The table below lists 15 films with (001) faces with their surface energy, band gap and electron affinity, all of them calculated with PBE in GPAW.

```
crystal      crystal structure    film  surface energy (J/m²)  band gap (eV)  electron affinity (eV)
HfO2(001)               rutile   8.1 Å                   2.01           3.19                   2.021
TlBr(001)            rock salt  10.2 Å                   0.07           2.57                   2.920
ScGaO3(001)               C2/m  11.7 Å                   1.51           2.47                   4.179
KF(001)              rock salt  13.6 Å                   0.18           5.17                   0.807
PbS(001)             rock salt   9.0 Å                   0.23           0.97                   3.518
ScInO3(001)               C2/m   6.6 Å                   0.67           2.51                   3.932
Ag2CO3(001)             P2_1/m  15.0 Å                   0.31           0.79                   5.286
SnS2(001)                Fd-3m   7.9 Å                   0.29           0.98                   5.027
BiVO4(001)              I4_1/a  11.8 Å                   0.27           2.23                   5.041
ZrO2(001)             I4_1/amd  13.5 Å                   1.11           3.11                   2.812
NaMnF4(001)             P2_1/c   8.4 Å                   0.24           1.62                   4.966
ZnAs(001)                 Pbca   3.8 Å                   0.43           1.04                   3.628
KI(001)              rock salt  18.0 Å                   0.11           3.81                   1.888
BaF2(001)                 Pnma   4.0 Å                   0.31           6.25                   1.409
LuNbO4(001)               P2_1   5.3 Å                   1.70           2.36                   1.522
```

On the whole, the larger the electron affinity, the smaller the band gap, as a rule rather than without fail. Compare BiVO4(001) with PbS(001). The electron affinity is larger for BiVO4(001) (5.041 eV against 3.518 eV), but the band gap of BiVO4(001) is larger (2.23 eV against 0.97 eV). If you run down the column, BaF2(001) has the largest band gap at 6.25 eV, and Ag2CO3(001) has the smallest at 0.79 eV. The 3 crystals that contain fluorine have a mean band gap of 4.35 eV, while the others average 2.17 eV.